# Density and volume per atom of crystals of space group Cmmm

We calculate the density and volume per atom of 14 crystals of space group Cmmm. We use SevenNet-0 and run the calculations in SevenNet. The table below shows the results.

| crystal | density (g/cm³) | volume per atom (Å³) |
|---|---|---|
| Fe7PdPt8 | 15.2 | 14.0 |
| Fe2Ni2PdPt3 | 14.1 | 13.5 |
| Co2NiPt | 12.6 | 12.2 |
| ZnCd2Co6Si3 | 8.0 | 12.5 |
| HfGeO4 | 7.8 | 11.2 |
| ZrNb5N6 | 7.7 | 11.5 |
| HfSn3O8 | 7.3 | 12.6 |
| AlGaIn2N4 | 6.9 | 11.6 |
| Sb4TeSO4 | 6.6 | 17.8 |
| Ta2Se5 | 6.1 | 29.4 |
| Re2MoO9 | 5.6 | 15.1 |
| TiRuO4 | 5.4 | 10.8 |
| Sc2InBN4 | 5.3 | 10.7 |
| CoNi3Si8 | 4.8 | 13.2 |

- We find no clear link between the volume per atom and the density in these crystals.
- We compute density as mean atomic mass over volume per atom. Mass in u divided by volume in Å³, times 1.6605, gives g/cm³.
- The volume per atom ranges from 10.7 Å³ for Sc2InBN4 to 29.4 Å³ for Ta2Se5.